## Properties of arsenic-doped crystals: maximum gap near the Fermi level and distance to the site's neighbours

Listed here are 18 arsenic-doped crystals together with their maximum gap near the Fermi level and distance to the site's neighbours. All values were obtained from r2SCAN calculations carried out in VASP.

| crystal | crystal structure | defect | max. gap near the Fermi level (eV) | mean distance to neighbours (Å) |
|---|---|---|---|---|
| CaSe | rock salt | As-doped, cell of 32 atoms | 2.090 | 2.984 |
| Ge2TeSe | R3m | As-doped, cell of 28 atoms | 0.428 | 2.840 |
| Cd3SeS2 | P3m1 | As-doped, cell of 36 atoms | 0.870 | 2.581 |
| Cr2CdSe4 | spinel | As-doped, cell of 28 atoms | 0.613 | 2.530 |
| VAg3Te4 | P-43m | As-doped, cell of 32 atoms | 0.508 | 2.489 |
| Si2GeSn | P-4m2 | As-doped, cell of 32 atoms | 0.429 | 2.483 |
| Si3Ge | P3m1 | As-doped, cell of 36 atoms | 0.490 | 2.457 |
| ReSeS | F-43m | As-doped, cell of 24 atoms | 0.514 | 2.455 |
| Mg3MoN4 | Pmn2_1 | As-doped, cell of 32 atoms | 2.401 | 2.452 |
| Si7Ge | Amm2 | As-doped, cell of 32 atoms | 0.561 | 2.424 |
| GaSe | – | As-doped, sheet, cell of 36 atoms | 1.619 | 2.404 |
| Zn3Se2S | P3m1 | As-doped, cell of 24 atoms | 1.814 | 2.403 |
| Si2GeC | I-42d | As-doped, cell of 32 atoms | 0.488 | 2.394 |
| Si5Ge2C | I-4 | As-doped, cell of 32 atoms | 0.462 | 2.391 |
| ZnCu2SiTe4 | I-42m | As-doped, cell of 32 atoms | 0.430 | 2.374 |
| FeS2 | Pnnm | As-doped, cell of 24 atoms | 0.851 | 2.312 |
| GeC | zinc blende | As-doped, cell of 32 atoms | 1.204 | 2.311 |
| SnO2 | Pa-3 | As-doped, cell of 24 atoms | 0.576 | 2.260 |

Values of the distance to the site's neighbours extend from 2.984 Å in the case of As-doped CaSe to 2.260 Å in the case of As-doped SnO2. Within this set, the distance to the site's neighbours does not follow the maximum gap near the Fermi level in any recognizable way. Averaged over the 7 crystals that contain selenium, the distance to the site's neighbours is 2.600 Å. The remaining crystals give a mean of 2.395 Å.